For 11 crystals that contain tin I calculated the net spin moments per atom with PBE, using CP2K. The results are in the table below. The mean atomic mass column comes from the chemical formula alone.

| crystal | net moment per atom (μB) | mean atomic mass (u) |
|---|---|---|
| RuSnPb2O6 (I4/m) | 0.2 | 73.02 |
| Cr3SnN (Pm-3m) | 0.0 | 57.74 |
| BaCoSnTe4 (I-4) | 0.4 | 117.91 |
| YMn6Ge2Sn4 (P6/mmm) | 1.0 | 79.89 |
| Mn3Cu3Sn2 (Amm2) | 1.1 | 74.11 |
| Mn3Cu3Sn2 (P-3m1) | 1.1 | 74.11 |
| MgMnNi4Sn2 (P4/mmm) | 0.5 | 68.93 |
| Mn3Cu3Sn2 (P-6m2) | 1.0 | 74.11 |
| VSi4SnC4 (Imm2) | 0.2 | 33.00 |
| ZnCuSn2O6 (Cm) | 0.1 | 46.23 |
| Sr4Ti2NbSnO12 (I4/mmm) | 0.0 | 42.49 |

I would not tell RuSnPb2O6 and Mn3Cu3Sn2 (P-3m1) apart by mean atomic mass (73.02 u and 74.11 u), but their net spin moment per atom values, 0.2 μB and 1.1 μB, differ clearly. Where the mean atomic mass is higher, the net spin moment per atom is usually larger too. One case against the trend: for Cr3SnN the mean atomic mass is 57.74 u and the net spin moment per atom is 0.0 μB, for VSi4SnC4 the mean atomic mass is 33.00 u and the net spin moment per atom is 0.2 μB. The higher mean atomic mass here comes with the smaller net spin moment per atom.